Numerical results for crystals of space group R3m: volume per atom and Fermi velocity

Listed below are 10 crystals of space group R3m with their volume per atom and Fermi velocity, calculated in Quantum ESPRESSO 7.5 at the PBE level. The mean atomic mass is taken from the formula, not calculated.

```
crystal  volume per atom (Å³)  mean atomic mass (u)  mean Fermi velocity (×10⁵ m/s)
GePbBiP                 32.01                129.95                           6.841
TaMoSiC                 13.63                 79.25                           3.725
TaSiGeC                 16.97                 73.42                           5.536
Li2Au                   17.31                 70.28                           8.367
TiWCN                   10.15                 64.43                           6.203
NbGe2B                  15.58                 62.24                           6.484
NbMoCN                  10.87                 53.72                           5.226
TiMoCN                  10.06                 42.46                           5.139
TiAl2Cu                 15.32                 41.34                           3.122
TiCrCN                   9.33                 31.47                           2.757
```

Li2Au shows the highest Fermi velocity in the table, 8.367 ×10⁵ m/s. The lowest Fermi velocity, 2.757 ×10⁵ m/s, belongs to TiCrCN. Across the table, the volume per atom mostly increases with the Fermi velocity. TiWCN and TiAl2Cu depart from this tendency. The Fermi velocity of TiWCN is higher (6.203 ×10⁵ m/s against 3.122 ×10⁵ m/s), but its volume per atom is smaller (10.15 Å³ against 15.32 Å³). The mean Fermi velocity is 4.305 ×10⁵ m/s among the 4 crystals that contain titanium and 6.030 ×10⁵ m/s among the others.